We calculated the band gap and density of 10 crystals that contain oxygen with r2SCAN+rVV10 in the unnamed code. The table gives the values. The mean atomic mass was derived from the formula of each crystal rather than calculated.

| crystal | band gap (eV) | density (g/cm³) | mean atomic mass (u) |
|---|---|---|---|
| ZnO (wurtzite) | 1.19 | 5.8 | 41 |
| Mg3PbO4 (Pm) | 1.82 | 5.2 | 43 |
| Ba2TiO4 (P4/mmm) | 2.36 | 4.9 | 55 |
| TiO2 (I4_1/amd) | 2.53 | 3.9 | 27 |
| TeO3 (C2/m) | 2.83 | 5.4 | 44 |
| SrO (NiAs type) | 3.52 | 5.1 | 52 |
| Mg2ZnO3 (Immm) | 3.65 | 4.8 | 27 |
| Ba2HfO4 (I4/mmm) | 3.76 | 7.4 | 74 |
| MgO (Cmcm) | 3.88 | 3.1 | 20 |
| SiO2 (R32) | 6.21 | 2.1 | 20 |

On the whole, the mean atomic mass was higher where the density was higher, although the tendency was not strict. Against this tendency, ZnO had a higher density than Ba2TiO4 (5.8 g/cm³ against 4.9 g/cm³) but a mean atomic mass that was lower (41 u against 55 u). We traced the lower density of Ba2TiO4 to its volume per atom of 18.8 Å³, against 11.7 Å³ for ZnO. Its heavier atoms were not enough to offset this. Of the crystals in the table, Ba2HfO4 had the highest density, at 7.4 g/cm³, and SiO2 the lowest density, at 2.1 g/cm³.